The density, volume per atom and basal-plane lattice thermal conductivity at 300 K of 6 crystals that contain antimony are shown below. They were computed with the unnamed plane-wave code at the PBEsol level.

| crystal | structure | density (g/cm³) | volume per atom (Å³) | basal-plane lattice thermal conductivity at 300 K (W/(m K)) |
|---|---|---|---|---|
| ZnSnSb2 | P-4m2 | 5.7 | 31.0 | 12 |
| AlIn5Sb3As3 | P3m1 | 5.4 | 30.4 | 8 |
| Ga5Sb3P2 | R3m | 5.1 | 25.1 | 17 |
| Ga2SbP | P-4m2 | 5.0 | 24.1 | 25 |
| Ga6SbAs3P2 | P3m1 | 5.0 | 22.7 | 21 |
| B7Sb2As2P3 | R3m | 4.8 | 13.9 | 202 |

The table shows a tendency. The larger the volume per atom, the higher the density, in most cases. Density follows from two quantities: the mean atomic mass and the volume per atom. The first divided by the second, with u and Å³ as units, gives g/cm³ after multiplication by 1.6605.